# Density and longitudinal speed of sound: crystals that contain gallium

We calculated the density and longitudinal speed of sound of 12 crystals that contain gallium with r2SCAN, using the unnamed code. The table collects the results.

| crystal | structure | density (g/cm³) | longitudinal speed of sound (km/s) |
|---|---|---|---|
| ThGa | Cmcm | 9.736 | 3.8 |
| GaNiCu | P3m1 | 8.677 | 4.9 |
| Ga2CuAgTe2Se2 | C2 | 5.764 | 3.9 |
| Ga2CuAgSe4 | I-4 | 5.580 | 4.1 |
| Ga3InSb4 | Amm2 | 5.532 | 4.0 |
| GaSb | zinc blende | 5.516 | 4.3 |
| GaIn5SbAs5 | P3m1 | 5.508 | 4.1 |
| Ga2SbAs | P-4m2 | 5.425 | 4.6 |
| AlGa2In3As6 | P3m1 | 5.189 | 4.6 |
| Ga4In2As3P3 | P1 | 4.928 | 5.2 |
| Ga2AsP | P3m1 | 4.745 | 5.6 |
| AlGa4InAs3P3 | P1 | 4.568 | 5.5 |

Crystals with a higher density mostly have a lower longitudinal speed of sound. GaNiCu and GaIn5SbAs5 go against this. GaNiCu has the higher density, 8.677 g/cm³ to 5.508 g/cm³, while its longitudinal speed of sound of 4.9 km/s is higher than the 4.1 km/s of GaIn5SbAs5. Of the crystals here, 6 contain arsenic. The density averages 5.061 g/cm³ among them and 6.801 g/cm³ among the rest.